Effective hole mass and band gap for a set of crystals of space group P-3m1

Here we give the effective hole mass and band gap of 12 crystals of space group P-3m1. The values come from r2SCAN calculations in the unnamed code. Unlike the other columns, the mean atomic mass follows directly from the formula.

```
crystal      hole mass (mₑ)  mean atomic mass (u)  band gap (eV)
Zr3SnPb2O9              0.5                 63.38          2.644
Hf3SnPb2O9              0.5                 80.84          2.596
Ba2Ti3PbO9              0.8                 51.30          2.162
CdPb2SeS2               0.5                111.65          0.908
ScGa2InO6               2.4                 39.52          2.816
NaLiSe2                 1.2                 46.97          0.687
Ti3SnPb2O9              0.5                 54.71          1.616
HfTiO4                  1.5                 48.39          4.012
HgPb2SeS2               0.5                126.35          0.447
Zr2TiO6                 0.7                 36.26          2.328
Cs3Sn2PbBr9             0.1                104.17          1.060
LaAl2BiO6               2.0                 49.78          2.626
```

ScGa2InO6 has the largest effective hole mass in the table, 2.4 mₑ. Cs3Sn2PbBr9 has the smallest, 0.1 mₑ. The table shows a trend. When the mean atomic mass is higher, the effective hole mass is mostly smaller. Among the departures from this tendency is LaAl2BiO6. Its mean atomic mass of 49.78 u exceeds the 36.26 u of Zr2TiO6, whereas its effective hole mass (2.0 mₑ) is larger than the 0.7 mₑ found for Zr2TiO6. Split the table in two. The 7 crystals that contain lead have a mean effective hole mass of 0.5 mₑ. The remaining ones average 1.6 mₑ.